Below are PBEsol values of volume per atom and minimum direct gap for 13 crystals that contain sulfur, all calculated with Quantum ESPRESSO.

\begin{tabular}{lrrr}
\hline
crystal & structure & volume per atom (Å³) & minimum direct gap (eV) \\
\hline
RbCu3S2 & C2/m & 17.913 & 0.47 \\
Ba2CaWS6 & I4/m & 24.219 & 0.47 \\
KLiS2 & P6\_3/mmc & 23.090 & 0.73 \\
Zn4S3O & P3m1 & 17.243 & 0.74 \\
HgPbSeS & Pmm2 & 31.619 & 0.90 \\
YAgSO & P3m1 & 21.814 & 1.01 \\
TiSeS & I2\_12\_12\_1 & 25.590 & 1.43 \\
La8Se3S3N4 & Pm & 24.421 & 1.48 \\
ScAl2InS6 & Cm & 20.369 & 1.58 \\
ZrSiS4 & I4\_1/amd & 20.759 & 1.71 \\
Sr2SeS & R-3m & 28.108 & 2.62 \\
Mg2SeS & R-3m & 18.784 & 2.66 \\
Cs2ZnS2O6 & R-3m & 16.489 & 4.20 \\
\hline
\end{tabular}

The table shows no clear relation between volume per atom and minimum direct gap.